Work function and density of states near the Fermi level for a set of films with (100) faces

Here we look at 9 films with (100) faces. Their work function and density of states near the Fermi level were calculated in GPAW 26.7.0 with WC, and the table below shows the results. The structures entering these calculations come from an earlier relaxation with PBE.

| crystal | crystal structure | film | work function (eV) | DOS within 0.2 eV of the Fermi level (states/eV per atom) |
|---|---|---|---|---|
| WMoSi4(100) | C2/m | 11.8 Å | 4.5 | 0.436 |
| NiIrSiGe(100) | Pmn2_1 | 5.3 Å | 4.8 | 0.497 |
| ZrInCuBi(100) | P4/nmm | 4.2 Å | 4.3 | 0.516 |
| TiSi(100) | Pnma | 13.1 Å | 2.9 | 0.552 |
| HfSiTe(100) | P4/nmm | 9.1 Å | 4.3 | 0.558 |
| InBi(100) | P4/nmm | 7.5 Å | 4.1 | 0.576 |
| WAs2(100) | C2/m | 12.0 Å | 4.7 | 0.590 |
| CoNiSiGe(100) | P2_1 | 4.6 Å | 4.7 | 0.669 |
| AlWBi(100) | I4mm | 5.3 Å | 3.9 | 0.687 |

The density of states near the Fermi level ranges from 0.436 states/eV per atom for WMoSi4(100) up to 0.687 states/eV per atom for AlWBi(100). If you compare the work function with the density of states near the Fermi level, you will not find a consistent pattern in this table.